A table of density and minimum optical phonon frequency for crystals that contain carbon

What the table holds is the density and minimum optical phonon frequency of 11 crystals that contain carbon, and every value comes from an r2SCAN+D3(BJ) calculation run in the unnamed code.

| crystal | density (g/cm³) | min. optical phonon at Γ (cm⁻¹) |
|---|---|---|
| Si3CO8 (C2/m) | 4.11 | −463.8 |
| C5Br4 (P2_1/c) | 3.28 | 17.6 |
| TeH3C4 (P2_1/c) | 2.76 | 29.7 |
| HC5SIO (P2_1/c) | 2.69 | 12.2 |
| H6Se4C13 (P-1) | 2.53 | 23.6 |
| C4S3F4 (P-1) | 2.11 | 36.5 |
| H9C14NO (P2_1/c) | 1.50 | 23.7 |
| H8C13 (P-1) | 1.46 | 41.2 |
| H13C14S2N2 (P-1) | 1.44 | 32.7 |
| H4CN2O (P-42_1m) | 1.42 | 48.3 |
| H3C4O (P2_1/c) | 1.40 | 42.9 |

- If we look down the density column, Si3CO8 has the highest density, 4.11 g/cm³, while H3C4O has the lowest density, 1.40 g/cm³.
- Most of the time, the crystal with the higher minimum optical phonon frequency is the one with the lower density.
- Not every pair fits. With 29.7 cm⁻¹, TeH3C4 has a higher minimum optical phonon frequency than H6Se4C13 (23.6 cm⁻¹), and still its density of 2.76 g/cm³ is higher than that of H6Se4C13, 2.53 g/cm³.
- Split the table into the 8 crystals that contain hydrogen and the others, and the mean density is 1.90 g/cm³ for the first group and 3.17 g/cm³ for the second.

One thing to keep in mind with this table: the negative frequencies aren't really negative. They're imaginary frequencies written with a minus sign, and an imaginary frequency means the structure isn't stable as it stands.